Using VASP 6.6.1, the band gap and minimum optical phonon frequency were calculated at the rev-vdW-DF2 level for 8 crystals that contain oxygen, and the values are summarised in the following table.

| crystal | band gap (eV) | min. optical phonon at Γ (cm⁻¹) |
|---|---|---|
| CdO (P4/nmm) | 0.0 | -220.57 |
| MgCuO2 (P4mm) | 0.0 | -218.93 |
| BaSnO2 (Pma2) | 1.7 | -216.95 |
| CuBiO2 (Pma2) | 1.0 | -109.10 |
| WSeO (P-6m2) | 0.0 | 16.56 |
| WSO (P-6m2) | 0.0 | 20.38 |
| Sn2H2O (C2/m) | 0.4 | 37.20 |
| ZnSnO3 (R3m) | 0.0 | 116.60 |

Values of the minimum optical phonon frequency range from -220.57 cm⁻¹ for CdO to 116.60 cm⁻¹ for ZnSnO3. We find no evident correlation between the minimum optical phonon frequency and the band gap across these crystals. The minimum optical phonon frequency of CdO (-220.57 cm⁻¹) is close to that of BaSnO2 (-216.95 cm⁻¹), whereas their band gaps differ appreciably (0.0 eV and 1.7 eV). Where a phonon frequency appears as negative in the table, it corresponds to an imaginary frequency. Such modes imply that the structure, as given, is not stable.